A table of point defects in crystals that contain zinc with maximum shift of a host atom, outward shift of the neighbours and defect formation energy

The table below has 8 point defects in crystals that contain zinc in it. The columns are maximum shift of a host atom, outward shift of the neighbours and defect formation energy. None of it is measured. It all comes from MACE-MPA-0 runs in MACE 0.3.16.

\begin{tabular}{lrrrrr}
\hline
crystal & crystal structure & defect & max. shift of a host atom (Å) & mean outward shift of neighbours (Å) & defect formation energy (eV) \\
\hline
CaZnNiP2 & I-4m2 & P vacancy, cell of 24 atoms & 0.7 & -0.192 & 0.3 \\
Zn2Al3InO8 & Cm & O vacancy (site 8 of 8), cell of 27 atoms & 0.3 & -0.132 & 4.5 \\
Mg2Zn2CdO5 & R3m & Mg vacancy (site 1 of 2), cell of 29 atoms & 0.3 & 0.291 & 7.6 \\
Zn2TeSe & P3m1 & Zn vacancy (site 5 of 6), cell of 35 atoms & 0.2 & -0.177 & 2.1 \\
MgZnAl4O8 & F-43m & Zn-on-Al antisite, cell of 28 atoms & 0.2 & 0.125 & 5.6 \\
Mg5ZnO6 & P2/m & Mg vacancy (site 2 of 3), cell of 23 atoms & 0.1 & 0.109 & 7.1 \\
Mg2ZnCdO4 & Cm & Cd-on-Zn antisite (site 2 of 2), cell of 32 atoms & 0.1 & 0.098 & 0.8 \\
MgZnO2 & R3m & Mg-on-Zn antisite, cell of 28 atoms & 0.0 & -0.021 & -2.3 \\
\hline
\end{tabular}

Now compare the defect formation energy with the outward shift of the neighbours. A higher defect formation energy mostly comes with a larger outward shift of the neighbours. Here's an exception. The defect formation energy of the O vacancy in Zn2Al3InO8, 4.5 eV, is higher than the 0.8 eV of the Cd-on-Zn antisite in Mg2ZnCdO4. Even so, the outward shift of the neighbours of the O vacancy in Zn2Al3InO8 is smaller: −0.132 Å, where the Cd-on-Zn antisite in Mg2ZnCdO4 has 0.098 Å. One more case is the Zn vacancy in Zn2TeSe against the Mg-on-Zn antisite in MgZnO2. The defect formation energy goes 2.1 eV for the Zn vacancy in Zn2TeSe and −2.3 eV for the Mg-on-Zn antisite in MgZnO2. The outward shift of the neighbours goes −0.177 Å for the Zn vacancy in Zn2TeSe and −0.021 Å for the Mg-on-Zn antisite in MgZnO2. So the Zn vacancy in Zn2TeSe has the higher defect formation energy, but its outward shift of the neighbours is smaller. The defect formation energy runs from −2.3 eV for the Mg-on-Zn antisite in MgZnO2 up to 7.6 eV for the Mg vacancy in Mg2Zn2CdO5. The defect energies are for neutral defects. The reference is the pure elements, which the atoms are exchanged with.